Results for crystals of three elements: volume per atom, minimum optical phonon frequency, density and maximum zone-centre phonon frequency without LO shift

Calculated volume per atom, minimum optical phonon frequency, density and maximum zone-centre phonon frequency without LO shift are given for 10 crystals of three elements. The calculations used PET-OMat-S and were run in UPET.

| crystal | structure | volume per atom (Å³) | min. optical phonon at Γ (cm⁻¹) | density (g/cm³) | max. phonon at Γ, no LO shift (cm⁻¹) |
|---|---|---|---|---|---|
| WSiO4 | F-43m | 23.190 | -92 | 3.29 | 1060.54 |
| In3Au2Pd | R3m | 23.167 | 23 | 10.09 | 157.40 |
| HfTiSe4 | P-4m2 | 22.999 | -72 | 6.52 | 237.18 |
| Al5As2P3 | Imm2 | 21.882 | 81 | 2.87 | 433.04 |
| La2SeO2 | P-3m1 | 20.912 | 98 | 6.17 | 376.05 |
| NiAuSn2 | P3m1 | 20.244 | 38 | 10.11 | 250.57 |
| Ga2AgAs2 | Cmmm | 20.197 | -42 | 6.53 | 147.68 |
| Nb6AlPt | P-4m2 | 17.655 | 69 | 9.16 | 285.14 |
| Ni3RuSi8 | Cmmm | 13.799 | 84 | 5.03 | 403.06 |
| Ti6BC3 | Amm2 | 10.911 | 216 | 5.08 | 702.29 |

In general, the density is lower where the maximum zone-centre phonon frequency without LO shift is higher. The relation is a tendency, not a rule. The tendency does not hold for NiAuSn2 compared with Ga2AgAs2. With a higher maximum zone-centre phonon frequency without LO shift (250.57 cm⁻¹, against 147.68 cm⁻¹ for Ga2AgAs2), NiAuSn2 has a higher density, 10.11 g/cm³ against 6.53 g/cm³. One more exception is given by Nb6AlPt and HfTiSe4. Although the maximum zone-centre phonon frequency without LO shift of Nb6AlPt is higher (285.14 cm⁻¹ compared with 237.18 cm⁻¹), the density of Nb6AlPt is higher (9.16 g/cm³ compared with 6.52 g/cm³). The maximum zone-centre phonon frequency without LO shift ranges from 147.68 cm⁻¹ for Ga2AgAs2 to 1060.54 cm⁻¹ for WSiO4. Phonon frequencies are tabulated with imaginary values given a negative sign. Where a negative frequency appears, the structure is not stable in the form considered.